Minimum direct gap, effective electron mass and volume per atom for a set of crystals that contain tellurium

Calculated minimum direct gap, effective electron mass and volume per atom are tabulated for 9 crystals that contain tellurium. Calculations were done with r2SCAN+rVV10 in VASP 6.6.1.

| crystal | structure | minimum direct gap (eV) | electron mass (mₑ) | volume per atom (Å³) |
|---|---|---|---|---|
| Sn3Bi6Te11Se | Cm | 0.731 | 0.154 | 33.8 |
| Cd4Te3S | Cm | 0.795 | 0.106 | 32.1 |
| Ge2Bi2Te5 | P-3m1 | 0.791 | 0.110 | 31.2 |
| IrTe6Br3 | R-3c | 1.410 | 0.353 | 31.1 |
| Pb8Te3Se4S | Pm | 0.561 | 0.156 | 30.9 |
| GeSb2Te2Se2 | R3m | 0.678 | 0.168 | 28.5 |
| As4Te3S3 | Cm | 0.739 | 0.236 | 25.3 |
| Ge4TeSe3 | P2_1/m | 0.864 | 0.260 | 24.9 |
| MoTeSe | Cm | 0.918 | 0.787 | 23.3 |

Where the effective electron mass is larger, the volume per atom is usually smaller. Against this trend, the volume per atom of IrTe6Br3 (31.1 Å³) is larger than that of GeSb2Te2Se2 (28.5 Å³), even though the effective electron mass of IrTe6Br3 (0.353 mₑ) is larger than that of GeSb2Te2Se2 (0.168 mₑ). The effective electron mass ranges from 0.106 mₑ for Cd4Te3S to 0.787 mₑ for MoTeSe.

These calculations do not establish that every crystal listed can be made. Some of them exist only on paper.